## Crystals that contain tungsten, calculated density and mean nearest-neighbour distance

This table covers 13 crystals that contain tungsten. Listed are density and mean nearest-neighbour distance, calculated at the PET-OMAD-S level with UPET. Mean atomic mass is taken from the formula and is not an output of the calculations.

| crystal | mean atomic mass (u) | density (g/cm³) | mean nearest-neighbour distance (Å) |
|---|---|---|---|
| TiTa2W (C2/c) | 148.4 | 14.8 | 2.78 |
| FeW2B2 (Immm) | 89.0 | 14.6 | 2.10 |
| WMo2 (C2/m) | 125.2 | 13.5 | 2.72 |
| Ir3WO8 (R-3) | 74.0 | 12.6 | 1.98 |
| W2GeSn3 (Cm) | 132.7 | 12.2 | 2.77 |
| WSi (WC type) | 106.0 | 12.1 | 2.51 |
| TiCuRuW (P4mm) | 99.1 | 11.7 | 2.58 |
| NbAlWN3 (P-6) | 57.6 | 9.0 | 1.95 |
| W2MoSi6 (Immm) | 70.2 | 8.7 | 2.59 |
| NbWSi4 (Amm2) | 64.8 | 7.7 | 2.58 |
| TiWO4 (I-4m2) | 49.3 | 7.5 | 1.96 |
| ReW3O12 (Amm2) | 58.1 | 7.0 | 1.83 |
| WMoO6 (Cmcm) | 47.0 | 5.6 | 1.82 |

At the top of the mean nearest-neighbour distance range is TiTa2W with 2.78 Å. At the bottom is WMoO6 with 1.82 Å. Mean atomic mass generally follows mean nearest-neighbour distance: crystals whose mean nearest-neighbour distance is larger mostly have a higher mean atomic mass.

The tendency does not hold for W2MoSi6 and WSi. With mean nearest-neighbour distance values of 2.59 Å and 2.51 Å, the mean atomic mass of W2MoSi6 is lower: 70.2 u against 106.0 u. NbWSi4 and FeW2B2 also break the tendency. NbWSi4 has the larger mean nearest-neighbour distance of the two, 2.58 Å against 2.10 Å, but its mean atomic mass of 64.8 u is lower than the 89.0 u of FeW2B2.